### Calculated band gap and mean nearest-neighbour distance for crystals of space group Immm that contain oxygen

The table below lists the band gap and mean nearest-neighbour distance of 8 crystals of space group Immm that contain oxygen, calculated with PBE in VASP.

\begin{tabular}{lrr}
\hline
crystal & band gap (eV) & mean nearest-neighbour distance (Å) \\
\hline
Ta2NbWO8 & 0.0 & 2.02 \\
Nb3CrO8 & 0.0 & 2.01 \\
TiRu2GeO8 & 0.0 & 1.93 \\
Mg2HgO3 & 0.2 & 2.13 \\
Ca2Zn3O5 & 0.5 & 2.09 \\
La3Ti2N3O4 & 1.0 & 2.16 \\
Mg2CdO3 & 1.6 & 2.13 \\
Mg2ZnO3 & 2.7 & 2.12 \\
\hline
\end{tabular}

In general, the larger the band gap, the larger the mean nearest-neighbour distance, although the trend is not strict. The trend does not hold for every pair. Mg2ZnO3 has the larger band gap (2.7 eV against 1.0 eV), yet its mean nearest-neighbour distance is smaller than that of La3Ti2N3O4 (2.12 Å against 2.16 Å). Averaged over the 3 crystals that contain magnesium, the band gap is 1.5 eV, compared with 0.3 eV for the remaining crystals. Calculations of this kind do not show whether all of these crystals can be made. Some of them exist only on paper.